For 8 crystals of two elements, I calculated the Young's modulus, transverse speed of sound, longitudinal speed of sound and bulk modulus with PET-OMAD-S in UPET 0.3.1, and the results are in the table below.

| crystal | Young's modulus (GPa) | transverse speed of sound (km/s) | longitudinal speed of sound (km/s) | bulk modulus (GPa) |
|---|---|---|---|---|
| Ge3Pb (R3m) | 49 | 1.695 | 3.34 | 47.56 |
| Li3Ga2 (R-3m) | 72 | 2.901 | 4.67 | 38.55 |
| BaSi2 (P4_332) | 82 | 2.774 | 4.70 | 51.12 |
| BaO2 (I4/mmm) | 100 | 2.599 | 4.71 | 76.40 |
| TiO2 (Pnma) | 61 | 3.083 | 5.02 | 33.68 |
| LaPd3 (Cu3Au type) | 295 | 3.254 | 5.99 | 234.86 |
| NbSi (Cmcm) | 212 | 3.519 | 6.49 | 169.68 |
| AlCo (CsCl type) | 283 | 4.244 | 7.24 | 180.03 |

Looking at bulk modulus, LaPd3 comes out highest at 234.86 GPa and TiO2 lowest at 33.68 GPa. Broadly speaking, a crystal with a higher Young's modulus also has a higher bulk modulus, but the pattern is not strict. Compare Li3Ga2 with Ge3Pb. The Young's modulus of Li3Ga2 is higher (72 GPa against 49 GPa), and still its bulk modulus of 38.55 GPa is lower than that of Ge3Pb, which is 47.56 GPa.